## Crystals of space group P3m1 that contain palladium compared by elastic constant C11 and density

For 16 crystals of space group P3m1 that contain palladium, the elastic constant C11 and density were calculated with PET-OMat-S, using UPET. The results are collected in the table that follows.

| crystal | C11 (GPa) | density (g/cm³) |
|---|---|---|
| In3NiPd | 128 | 8.681 |
| NiPd2RuSi2 | 211 | 8.792 |
| AgPd2Sn2 | 135 | 9.203 |
| MnPdBiSb | 93 | 9.228 |
| Co2Ni2CuPd | 311 | 9.440 |
| Co2Ni3Pd | 336 | 9.474 |
| CuPd2Sb | 104 | 9.488 |
| FeCoPd | 224 | 9.504 |
| InCoAgPd | 120 | 9.640 |
| Pd3Pt2Ge2Sn3 | 86 | 9.667 |
| NiPd2IrSi2 | 276 | 10.017 |
| CuAuPdSn | 85 | 10.503 |
| In2AuPd2 | 122 | 10.599 |
| Co2Ni2PdPt | 347 | 11.739 |
| InAu3Pd | 109 | 13.268 |
| CoPdPt | 325 | 14.071 |

The density ranges from 8.681 g/cm³ for In3NiPd to 14.071 g/cm³ for CoPdPt. The density does not appear to follow the elastic constant C11 in any recognisable way here. Those 3 crystals that contain platinum average 11.826 g/cm³ in density, while the remaining ones average 9.834 g/cm³.